Calculated density of states near the Fermi level and formation energy for crystals that contain hafnium

The values in the following table are the density of states near the Fermi level and formation energy of 9 crystals that contain hafnium. I obtained them from PBE calculations carried out in GPAW 26.7.0.

| crystal | structure | DOS within 0.2 eV of the Fermi level (states/eV per atom) | formation energy (eV/atom) |
|---|---|---|---|
| Hf5CN4 | I4/m | 0.29 | -1.5792 |
| Hf2NbN3 | Immm | 0.31 | -1.4690 |
| HfVN2 | P4/mmm | 0.70 | -1.2488 |
| Ba2ZrHfTe6 | P-3m1 | 0.36 | -1.1603 |
| HfTiC | R3m | 0.62 | -0.6660 |
| Hf6Sn2B | P-62m | 0.47 | -0.4051 |
| SrHfCu2Sb4 | P4mm | 0.38 | -0.3637 |
| HfNb3 | P4/mmm | 1.50 | 0.0396 |
| Hf3Zn4W3 | Amm2 | 0.92 | 0.1494 |

The highest density of states near the Fermi level in the table belongs to HfNb3 (1.50 states/eV per atom), the lowest to Hf5CN4 (0.29 states/eV per atom). I see a general tendency for the formation energy to be higher in crystals whose density of states near the Fermi level is higher. Compare HfVN2 and SrHfCu2Sb4. Although the density of states near the Fermi level of HfVN2 (0.70 states/eV per atom) is higher than that of SrHfCu2Sb4 (0.38 states/eV per atom), the formation energy of HfVN2 (-1.2488 eV/atom) is lower than that of SrHfCu2Sb4 (-0.3637 eV/atom).